This page collects 7 crystals with the hcp structure together with their Poisson's ratio and lattice parameter c, which we calculated with SevenNet-0 using SevenNet.

```
crystal  Poisson's ratio  c (Å)
Fe                 0.322   3.89
Pt                 0.415   4.58
Al                 0.369   4.69
Ni                 0.325   4.06
Co                 0.169   4.01
Ti                 0.456   4.70
Pd                 0.377   4.56
```

As a rule of thumb for this table, a larger lattice parameter c goes along with a higher Poisson's ratio, though not in every case. The tendency does not hold for Al and Pt. Although the lattice parameter c of Al is larger (4.69 Å against 4.58 Å), its Poisson's ratio is lower than that of Pt (0.369 against 0.415). Looking at the Poisson's ratio, the values span from 0.169 for Co to 0.456 for Ti.